**Computed band gap and formation energy for a set of crystals that contain cadmium**

The table below lists the band gap and formation energy of 9 crystals that contain cadmium, as calculated with optB88-vdW in CP2K 2026.2. Mean atomic masses were derived from the formulas and are not outputs of the calculations.

```
crystal      structure  band gap (eV)  mean atomic mass (u)  formation energy (eV/atom)
Lu2CdS4         spinel           1.10                 84.37                       −1.91
La2CdS4         spinel           0.96                 74.07                       −1.85
MgCdS2          P4/mmm           0.19                 50.21                       −1.14
AlCd2AgSe4       I-42m           0.70                 84.44                       −0.65
Cd3TeS2           C2/m           0.00                 88.16                       −0.57
Cd6Te3Se2S        P3m1           0.00                103.94                       −0.57
ZnCdSeS          P-6m2           0.94                 72.21                       −0.51
Cd5Hg2Te6Se       Imm2           0.00                129.13                       −0.42
TlCd2AgSe4       I-42m           0.00                106.62                       −0.37
```

The lowest formation energy was calculated for Lu2CdS4, −1.91 eV/atom, whereas TlCd2AgSe4 reaches the highest formation energy in the set, −0.37 eV/atom. When the crystals are compared in pairs, the one with the larger band gap usually has the lower formation energy. Compare ZnCdSeS and MgCdS2: the band gap is larger for ZnCdSeS (0.94 eV against 0.19 eV), whereas the formation energy of ZnCdSeS is higher (−0.51 eV/atom against −1.14 eV/atom). This does not follow the tendency. The mean formation energy is −0.50 eV/atom among the 5 crystals that contain selenium and −1.37 eV/atom among those that do not.

No statement on the synthesis of these crystals is implied by the calculations, and a number of them are hypothetical.